**Calculation of mean nearest-neighbour distance and density of states near the Fermi level for films with (001) faces**

For 8 films with (001) faces, the mean nearest-neighbour distance and density of states near the Fermi level were calculated with GPAW at the PBEsol level. The results are given in the table.

| crystal | crystal structure | film | mean nearest-neighbour distance (Å) | DOS within 0.2 eV of the Fermi level (states/eV per atom) |
|---|---|---|---|---|
| Li(001) | fcc | 10.8 Å | 3.047 | 0.500 |
| Rb2AgCl3(001) | – | 8 Å, Rb at the surface | 2.782 | 0.160 |
| BaPtAs(001) | P2_13 | 10.1 Å | 2.677 | 0.432 |
| MoGe2(001) | – | 8 Å, Ge at the surface | 2.649 | 0.709 |
| GaAu(001) | Pnma | 12.7 Å | 2.604 | 0.342 |
| AlAs(001) | rock salt | 7.9 Å | 2.577 | 0.539 |
| BeAu(001) | P2_13 | 7.0 Å | 2.372 | 0.310 |
| NiB(001) | – | 9 Å, B at the surface | 1.929 | 0.285 |

The mean nearest-neighbour distance ranges from 1.929 Å for NiB(001) to 3.047 Å for Li(001). No clear relation between the density of states near the Fermi level and the mean nearest-neighbour distance is apparent in this table.